The table lists the formation energy and volume per atom of 8 crystals with the half-Heusler structure that contain bismuth, calculated with LDA in ABINIT.

\begin{tabular}{lrr}
\hline
crystal & formation energy (eV/atom) & volume per atom (Å³) \\
\hline
CaAuBi & -0.7896 & 25.8 \\
InIrBi & -0.0266 & 22.3 \\
LiMgBi & -0.3279 & 21.8 \\
LiCdBi & -0.2818 & 25.1 \\
MgCuBi & -0.1444 & 20.5 \\
MgAgBi & -0.1710 & 23.6 \\
InNiBi & -0.0592 & 20.6 \\
ZrCoBi & -0.5452 & 18.8 \\
\hline
\end{tabular}

At the extremes of formation energy stand InIrBi with -0.0266 eV/atom and CaAuBi with -0.7896 eV/atom. Across these crystals, the formation energy gives no clear indication of the volume per atom.